**Computed minimum direct gap and effective electron mass across crystals of space group R3m**

Calculated with optB88-vdW in SIESTA, the minimum direct gap and effective electron mass of 11 crystals of space group R3m are collected in the table below.

```
crystal     minimum direct gap (eV)  electron mass (mₑ)
GaBN2                          3.29                0.45
NaPO3                          2.89                0.57
Mg7Se3S4                       2.77                0.23
LiInH2F2                       2.68                0.56
Al5As3P2                       2.20                0.33
Mg4CdSe2S3                     2.18                0.22
WS2                            1.81                0.61
ZnSe                           1.32                0.10
ZnTe                           1.23                0.08
AlIn4P5                        0.70                0.06
Cd7Se3S4                       0.62                0.08
```

The minimum direct gap ranges from 0.62 eV for Cd7Se3S4 to 3.29 eV for GaBN2. In most pairs, the crystal with the larger minimum direct gap also has the larger effective electron mass. Compare Mg7Se3S4 with WS2: the minimum direct gap is 2.77 eV against 1.81 eV, while the effective electron mass is 0.23 mₑ against 0.61 mₑ, so Mg7Se3S4 has the smaller effective electron mass despite the larger minimum direct gap.